# A table of crystals of space group Pmma with mean nearest-neighbour distance, minimum optical phonon frequency and maximum zone-centre phonon frequency without LO shift

This table lists 10 crystals of space group Pmma. For each one it gives the mean nearest-neighbour distance, minimum optical phonon frequency and maximum zone-centre phonon frequency without LO shift. All values were calculated with r2SCAN in the unnamed code.

| crystal | mean nearest-neighbour distance (Å) | min. optical phonon at Γ (cm⁻¹) | max. phonon at Γ, no LO shift (cm⁻¹) |
|---|---|---|---|
| ZnPb | 2.8056 | 36 | 169.1 |
| PtMo | 2.7292 | 96 | 222.4 |
| TiPd | 2.7217 | 79 | 244.3 |
| AgMo | 2.6720 | -123 | 204.0 |
| VPt | 2.6637 | 78 | 256.3 |
| GeSn | 2.5995 | 53 | 238.6 |
| NiW | 2.5913 | 51 | 252.7 |
| NiMo | 2.5810 | 62 | 253.4 |
| ZnCdPbO4 | 2.0623 | 50 | 606.1 |
| ZrTiO4 | 1.9840 | -167 | 675.8 |

The mean nearest-neighbour distance runs from 1.9840 Å for ZrTiO4 up to 2.8056 Å for ZnPb. Put the maximum zone-centre phonon frequency without LO shift next to the mean nearest-neighbour distance. Mostly, when one goes up, the other goes down. Here's an exception. The maximum zone-centre phonon frequency without LO shift of VPt, 256.3 cm⁻¹, is higher than the 252.7 cm⁻¹ of NiW. Even so, the mean nearest-neighbour distance of VPt is larger: 2.6637 Å, where NiW has 2.5913 Å.

A quick word on the phonon table. We write imaginary frequencies as negative numbers. If you see one, the structure is not stable as it stands.